This table contains 10 crystals of space group Pmm2 and their bulk modulus, Young's modulus and volume per atom, each calculated with PET-OMat-S in UPET. Whether every crystal listed here can be synthesized is not shown by calculations of this kind. Some are known only as hypothetical structures.

| crystal | bulk modulus (GPa) | Young's modulus (GPa) | volume per atom (Å³) |
|---|---|---|---|
| YSc3In2N6 | 172.90 | 261.1 | 12.580 |
| MnCoNi3Pt3 | 173.38 | 230.7 | 13.054 |
| Mn2FeNi4Pt | 131.74 | 188.9 | 12.021 |
| Nb2NiPt | 204.67 | 179.9 | 15.630 |
| Nb4Al6Ag3Si3 | 124.17 | 172.6 | 16.263 |
| Ni5PdSn2 | 159.73 | 138.4 | 13.556 |
| Al2In2AsP3 | 67.01 | 92.0 | 24.106 |
| Ni3Cu2AgGe2 | 131.76 | 79.7 | 12.901 |
| Cu3Ag3GeSn | 89.15 | 58.2 | 16.331 |
| Sr2Mn2SiGe | 36.70 | 46.7 | 25.380 |

The Young's modulus is mostly lower where the volume per atom is larger, though not in every case. The tendency does not hold for Nb2NiPt and Ni3Cu2AgGe2. The volume per atom of Nb2NiPt is larger, 15.630 Å³ against 12.901 Å³, but its Young's modulus, 179.9 GPa, is higher than that of Ni3Cu2AgGe2, 79.7 GPa.

MnCoNi3Pt3 and Ni3Cu2AgGe2 have nearly the same volume per atom (13.054 Å³ and 12.901 Å³), but their Young's modulus differs clearly: 230.7 GPa against 79.7 GPa. Sr2Mn2SiGe shows the largest volume per atom, 25.380 Å³, while Mn2FeNi4Pt shows the smallest volume per atom, 12.021 Å³.